Ruthenium-doped crystals: change in volume per atom, substitution energy and distance to the site's neighbours

The table below lists the calculated change in volume per atom, substitution energy and distance to the site's neighbours of 8 ruthenium-doped crystals. All values were obtained with PBEsol in VASP.

```
crystal    crystal structure                      defect  change in volume (%)  substitution energy (eV)  mean distance to neighbours (Å)
CoSi2               fluorite  Ru-doped, cell of 24 atoms                 2.303                     1.002                            2.406
CoNiPdSi6               P3m1  Ru-doped, cell of 36 atoms                 1.212                    -0.057                            2.412
AlNi               CsCl type  Ru-doped, cell of 32 atoms                 0.980                     0.019                            2.520
FeNiAs4                 R-3m  Ru-doped, cell of 24 atoms                 1.566                    -0.077                            2.536
HfTi3C2N2             P4/mmm  Ru-doped, cell of 32 atoms                -0.247                     3.958                            2.204
WMo3N4                 P-3m1  Ru-doped, cell of 32 atoms                -0.081                     1.985                            2.218
FeNi3             Cu3Au type  Ru-doped, cell of 32 atoms                 1.050                     0.975                            2.494
Al4CuPt                 I422  Ru-doped, cell of 24 atoms                -0.538                     0.920                            2.543
```

Crystals with a larger distance to the site's neighbours tend, on the whole, to have a lower substitution energy. The trend fails for Ru-doped Al4CuPt against Ru-doped CoNiPdSi6: Ru-doped Al4CuPt leads in distance to the site's neighbours (2.543 Å against 2.412 Å), but its substitution energy is higher (0.920 eV against -0.057 eV).

For the 4 members of the table that contain nickel, the mean substitution energy comes to 0.215 eV. The other crystals reach a mean of 1.966 eV. The substitution energy ranges from -0.077 eV for Ru-doped FeNiAs4 to 3.958 eV for Ru-doped HfTi3C2N2. These energies describe neutral defects, where atoms are exchanged with the pure elements.